Films that contain indium: calculated minimum direct gap and ionisation energy

Here we present minimum direct gap and ionisation energy for 10 films that contain indium, all calculated with PBE in VASP.

```
crystal            crystal structure                     film  minimum direct gap (eV)  ionisation energy (eV)
MgAlInO4(11-20)                  R3m                    6.6 Å                    1.860                     5.8
Ga4In2SbAsP4(100)                  –   8 Å, Sb at the surface                    1.265                     5.0
InBi(110)                zinc blende                    4.8 Å                    1.054                     4.4
Sc3InN4(010)                    C2/m                    6.5 Å                    0.998                     4.2
Al2InSbP2(010)                     –  12 Å, Sb at the surface                    0.873                     4.4
GaIn2Sb2As(010)                   Cm                    9.0 Å                    0.793                     4.7
Ga2InN3(010)                    Imm2                   15.0 Å                    0.762                     5.8
In5AsN4(100)                    Imm2                    7.3 Å                    0.645                     5.0
In3SbP2(100)                   I-4m2                    8.8 Å                    0.624                     4.7
Ga3InSb4(11-20)                  R3m                   11.2 Å                    0.445                     4.5
```

No clear trend links the minimum direct gap to the ionisation energy within this table.